For this exercise we calculated the mean nearest-neighbour distance, formation energy and density of 12 crystals of space group R-3m with SevenNet-0, using SevenNet 0.13.0, and collected the results in the table. The column with the mean atomic mass comes straight from the formula, not from the calculations.

\begin{tabular}{lrrrr}
\hline
crystal & mean nearest-neighbour distance (Å) & mean atomic mass (u) & formation energy (eV/atom) & density (g/cm³) \\
\hline
Al4C3 & 1.978 & 20.6 & -0.152 & 2.925 \\
CsMgCl3 & 2.763 & 52.7 & -2.034 & 3.038 \\
CaMgO2 & 2.251 & 24.1 & -2.774 & 3.360 \\
Sr3Nb2O8 & 2.013 & 44.4 & -2.863 & 4.492 \\
CaZnO2 & 2.271 & 34.4 & -2.119 & 4.767 \\
Ga4C3 & 2.053 & 45.0 & 0.431 & 5.782 \\
CdPbSe2 & 2.967 & 119.4 & -0.524 & 7.423 \\
MnCo & 2.420 & 56.9 & -0.002 & 9.109 \\
FePd & 2.656 & 81.1 & -0.065 & 9.755 \\
TaCuN2 & 2.170 & 68.1 & -0.332 & 10.468 \\
Co3Ir & 2.518 & 92.3 & 0.059 & 12.575 \\
Hf2NO & 2.239 & 96.7 & -2.028 & 13.938 \\
\hline
\end{tabular}

Compare the mean atomic mass with the density: where one is higher, the other is usually higher too. The tendency does not hold for CsMgCl3 and CaZnO2. The mean atomic mass of CsMgCl3 is higher, 52.7 u against 34.4 u, but its density, 3.038 g/cm³, is lower than that of CaZnO2, 4.767 g/cm³. Although CsMgCl3 has the heavier atoms, it is less dense than CaZnO2. This is entirely due to the volume per atom, which is 28.81 Å³ for CsMgCl3 and 11.97 Å³ for CaZnO2. Density is mean atomic mass over volume per atom, so the extra room more than offsets the extra mass. A second exception is CdPbSe2 compared with TaCuN2: the mean atomic mass of CdPbSe2 is higher (119.4 u against 68.1 u), yet its density is lower (7.423 g/cm³ against 10.468 g/cm³). Why is CdPbSe2 less dense than TaCuN2 when its atoms are heavier? Density is the mean atomic mass divided by the volume per atom, and the volume per atom of CdPbSe2, 26.71 Å³, is well above the 10.81 Å³ of TaCuN2. That is the full explanation.